For 10 crystals that contain aluminium, the maximum atomic spin moments were calculated in SIESTA with optB88-vdW, and the table collects the results. The structures had been relaxed beforehand with PBEsol. The mean atomic mass was not a calculated result but followed from the formula.

```
crystal	structure	max. spin moment of an atom (μB)	mean atomic mass (u)
TiAl3O6	R3	0.88	22.48
Na2AlNiF7	Imma	1.70	24.06
Na4AlGaNi2F14	C2/m	1.69	26.00
TiAl2GaO6	R3	0.86	26.75
TiAlGa2O6	R3	0.84	31.03
Al2CoNi3	P4mm	0.49	48.16
AlFe3	Fm-3m	2.31	48.63
AlNi3	Cu3Au type	0.24	50.77
Al4CoNiPd2	I4mm	0.34	54.80
Al4CoNiPt2	I4mm	0.48	76.96
```

- Crystals with a larger maximum atomic spin moment mostly had a lower mean atomic mass.
- A counterexample was AlFe3 compared with TiAl3O6. Its maximum atomic spin moment of 2.31 μB exceeded the 0.88 μB of TiAl3O6, but its mean atomic mass of 48.63 u was higher than the 22.48 u of TiAl3O6.
- The maximum atomic spin moment ranged from 0.24 μB for AlNi3 to 2.31 μB for AlFe3.